# Mean nearest-neighbour distance, density and minimum direct gap computed for crystals of three elements

The table lists the mean nearest-neighbour distance, density and minimum direct gap of 13 crystals of three elements. All values were calculated with PBEsol+D3 in SIESTA 5.4.2.

| crystal | structure | mean nearest-neighbour distance (Å) | density (g/cm³) | minimum direct gap (eV) |
|---|---|---|---|---|
| BaIF | P4/nmm | 2.9466 | 5.7 | 4.01 |
| HgCdTe2 | Pmn2_1 | 2.7915 | 7.0 | 0.21 |
| Al2Ga3Sb5 | R3m | 2.6528 | 5.0 | 0.42 |
| Cd2SeS | P3m1 | 2.5506 | 5.3 | 0.85 |
| AlAgSe2 | R-3m | 2.4795 | 5.4 | 1.17 |
| Ga3SbP2 | I-4m2 | 2.4251 | 4.8 | 0.52 |
| Al2Ga3P5 | R3m | 2.3596 | 3.4 | 1.84 |
| AlAgS2 | R-3m | 2.3452 | 4.3 | 1.98 |
| Ga3P2N | I-4m2 | 2.1888 | 4.7 | 0.25 |
| Al2BP3 | P3m1 | 2.1697 | 2.5 | 1.22 |
| LaAlO3 | cubic perovskite | 2.0380 | 6.7 | 3.54 |
| Na2SiO3 | Cmc2_1 | 1.8449 | 2.7 | 4.35 |
| NaHO | R3m | 1.3862 | 2.3 | 3.49 |

At 7.0 g/cm³, the density of HgCdTe2 is the highest in the set. At 2.3 g/cm³, that of NaHO is the lowest. In most cases, a larger mean nearest-neighbour distance goes with a higher density. A counterexample is found in Ga3SbP2 and LaAlO3. With 2.4251 Å against 2.0380 Å, Ga3SbP2 has the larger mean nearest-neighbour distance. With 4.8 g/cm³ against 6.7 g/cm³, its density is still lower than that of LaAlO3. Ga3P2N and Al2BP3 have nearly the same mean nearest-neighbour distance, 2.1888 Å and 2.1697 Å. Their densities differ clearly, at 4.7 g/cm³ and 2.5 g/cm³.